Elastic constant C11, elastic constant C44 and minimum direct gap of crystals of three elements

The elastic constant C11, elastic constant C44 and minimum direct gap below were calculated for 8 crystals of three elements with PBEsol, using VASP 6.6.1.

```
crystal	C11 (GPa)	C44 (GPa)	minimum direct gap (eV)
AlIn2N3 (I-4m2)	272.04	96.1	0.48
Lu2Hf2O7 (Fd-3m)	346.45	94.0	2.50
Ga3InP4 (P-43m)	120.89	58.7	1.17
ZrSiO4 (F-43m)	125.46	27.0	5.02
Cd5Te4Se (I-4m2)	66.65	20.0	0.53
CsCaH3 (cubic perovskite)	54.50	20.0	2.87
Pb4Te3Se (P4/mmm)	82.73	14.9	0.24
Rb2ZrCl6 (Fm-3m)	19.74	8.2	3.54
```

- AlIn2N3 tops the table in elastic constant C44 with 96.1 GPa, while Rb2ZrCl6 is at the bottom with 8.2 GPa.
- Elastic constant C11 and elastic constant C44 mostly rise together: a higher elastic constant C11 usually means a higher elastic constant C44.
- Pb4Te3Se and CsCaH3 are an exception. With 82.73 GPa against 54.50 GPa, Pb4Te3Se has the higher elastic constant C11, yet its elastic constant C44 of 14.9 GPa is lower than the 20.0 GPa of CsCaH3.